**Table of Poisson's ratio and band gap for crystals of two elements**

The table below lists the Poisson's ratio and band gap I have calculated so far for 11 crystals of two elements, using PBEsol+D3 in SIESTA.

```
crystal              Poisson's ratio  band gap (eV)
NaH (rock salt)                 0.15          3.696
AlN (NiAs type)                 0.19          4.695
Li2S (antifluorite)             0.20          3.267
Li2S (Pnma)                     0.24          3.698
Li2S (P6_3/mmc)                 0.25          2.788
MgI2 (CdI2 type)                0.25          3.420
MgBr2 (CdI2 type)               0.25          4.417
AlN (zinc blende)               0.25          3.181
InSe (P6_3/mmc)                 0.30          0.301
InAs (zinc blende)              0.31          0.000
ZnO (P4_2/mnm)                  0.41          1.000
```

As far as I can see, the Poisson's ratio tends to run against the band gap: where the band gap is larger, the Poisson's ratio is usually lower. I note an exception in MgBr2 compared with Li2S (antifluorite): its band gap is larger (4.417 eV versus 3.267 eV), while its Poisson's ratio is higher (0.25 versus 0.20). Among these results, NaH has the lowest Poisson's ratio (0.15) and ZnO the highest Poisson's ratio (0.41). With PBEsol+D3, calculated band gaps usually come out smaller than the measured values.